## Crystals of space group P3m1 that contain selenium: bulk modulus and maximum zone-centre phonon frequency without LO shift

Below are PBE+D3(BJ) results for 11 crystals of space group P3m1 that contain selenium. The calculations were run in the unnamed code and give the bulk modulus and maximum zone-centre phonon frequency without LO shift of each crystal. Whether every crystal listed here can be made is not shown by these calculations. Some are known only on paper.

```
crystal      bulk modulus (GPa)  max. phonon at Γ, no LO shift (cm⁻¹)
GaIn3Se4                  27.47                                 255.6
In4Se3S                   27.49                                 258.7
Ga3InTe2Se2               27.88                                 281.5
Ga2Tl2TeSe3               28.56                                 237.1
Ga4TeSeS2                 31.25                                 318.2
Al4Se3S                   31.50                                 470.3
Ga4Se3S                   31.61                                 323.7
Ge2SeS3                   39.65                                 388.1
Ge3SeS5                   39.84                                 396.5
Nb2Mo2TeSe7               52.67                                 335.9
WMoSe2S2                  60.81                                 438.2
```

Of all crystals listed, Al4Se3S has the highest maximum zone-centre phonon frequency without LO shift (470.3 cm⁻¹). Ga2Tl2TeSe3 has the lowest maximum zone-centre phonon frequency without LO shift (237.1 cm⁻¹). Crystals with a higher bulk modulus tend to have a higher maximum zone-centre phonon frequency without LO shift. The trend is not strict. An example against the trend is Nb2Mo2TeSe7. Its bulk modulus of 52.67 GPa exceeds the 31.50 GPa of Al4Se3S. Its maximum zone-centre phonon frequency without LO shift of 335.9 cm⁻¹ is nonetheless lower than that of Al4Se3S, which is 470.3 cm⁻¹. In the series Al4Se3S 470.3 cm⁻¹, Ga4Se3S 323.7 cm⁻¹, In4Se3S 258.7 cm⁻¹, one element moves down its group. The maximum zone-centre phonon frequency without LO shift falls at each step. The 3 crystals that contain indium have a mean maximum zone-centre phonon frequency without LO shift of 265.3 cm⁻¹. For the others, the mean is 363.5 cm⁻¹. Compare Ga4TeSeS2 and Al4Se3S. Their bulk moduli are 31.25 GPa and 31.50 GPa, nearly equal. Their maximum zone-centre phonon frequencies without LO shift are 318.2 cm⁻¹ and 470.3 cm⁻¹, clearly different.